### Values of change in volume per atom, distance to the site's neighbours, substitution energy and density of states near the Fermi level for a set of point defects in crystals that contain zirconium

For 7 point defects in crystals that contain zirconium, I calculated the change in volume per atom, distance to the site's neighbours, substitution energy and density of states near the Fermi level with r2SCAN in the unnamed code, and the results are in the table below.

```
crystal     crystal structure                      defect  change in volume (%)  mean distance to neighbours (Å)  substitution energy (eV)  DOS within 0.4 eV of the Fermi level (states/eV per atom)
Zr5Sn2C3                 R-3m   S-doped, cell of 30 atoms                   1.9                             2.50                      −0.4                                                        0.4
Zr4HfC2N3                  Cm   B-doped, cell of 30 atoms                   0.8                             2.33                       1.0                                                        0.2
ZrHf2Ti2N5               C2/m  Nb-doped, cell of 30 atoms                   0.7                             2.28                       1.3                                                        0.4
Zr5Ge3               P6_3/mcm  Hf-doped, cell of 32 atoms                  −0.2                             3.25                       0.3                                                        0.5
Zr6In2Co                P-62m  Hf-doped, cell of 27 atoms                  −0.2                             3.21                       0.2                                                        1.1
Zr3NbC2N2                R-3m   W-doped, cell of 32 atoms                  −0.7                             2.24                       1.5                                                        0.3
Zr3HfC4                 Pm-3m  Ti-doped, cell of 32 atoms                  −1.3                             2.29                       0.5                                                        0.1
```

Of all the crystals here, W-doped Zr3NbC2N2 has the highest substitution energy (1.5 eV) and S-doped Zr5Sn2C3 the lowest (−0.4 eV). There is a tendency for a higher substitution energy to come with a smaller distance to the site's neighbours. Hf-doped Zr5Ge3 and S-doped Zr5Sn2C3 go the other way. The substitution energy is 0.3 eV for Hf-doped Zr5Ge3 and −0.4 eV for S-doped Zr5Sn2C3, so higher for Hf-doped Zr5Ge3, but the distance to the site's neighbours of Hf-doped Zr5Ge3 is larger, 3.25 Å against 2.50 Å. A mean substitution energy of 1.3 eV holds for the 3 crystals that contain nitrogen, compared with 0.1 eV for the others. All defects here are neutral. Their energies refer to atoms exchanged with the pure elements.